For 10 point defects in crystals that contain phosphorus, the distance to the site's neighbours and substitution energy have been calculated with SevenNet-0, using SevenNet. The results are collected in the table below.

```
crystal      crystal structure                      defect  mean distance to neighbours (Å)  substitution energy (eV)
Th3YP8                      Pm  As-doped, cell of 24 atoms                           3.0235                     0.168
Ca2ZnP2                 I4/mmm  Na-doped, cell of 25 atoms                           3.0173                     2.054
Al3Ga4As5P2                R3m  In-doped, cell of 42 atoms                           2.6110                     0.404
AlGa2P3                   P3m1  Sn-doped, cell of 24 atoms                           2.5390                     0.803
Al4SbAsP2                   Pm  Se-doped, cell of 32 atoms                           2.5050                    −0.501
ZnSnP2                   I-42d  Se-doped, cell of 40 atoms                           2.4251                     0.832
Ga2InP3                   P3m1  Ti-doped, cell of 24 atoms                           2.4004                    −0.308
GaP                zinc blende  Mo-doped, cell of 32 atoms                           2.3134                     1.410
Mn6Ni16P7                Fm-3m   C-doped, cell of 29 atoms                           2.1234                     3.104
CsPH2O4                 P2_1/m  Si-doped, cell of 32 atoms                           1.6395                     0.288
```

Within this set of crystals, the substitution energy gives no reliable indication of the distance to the site's neighbours. Of the crystals in the table, As-doped Th3YP8 has the largest distance to the site's neighbours, at 3.0235 Å, and Si-doped CsPH2O4 the smallest, at 1.6395 Å.

Each defect is taken to be neutral, and its energy refers to exchange of atoms with the pure elements.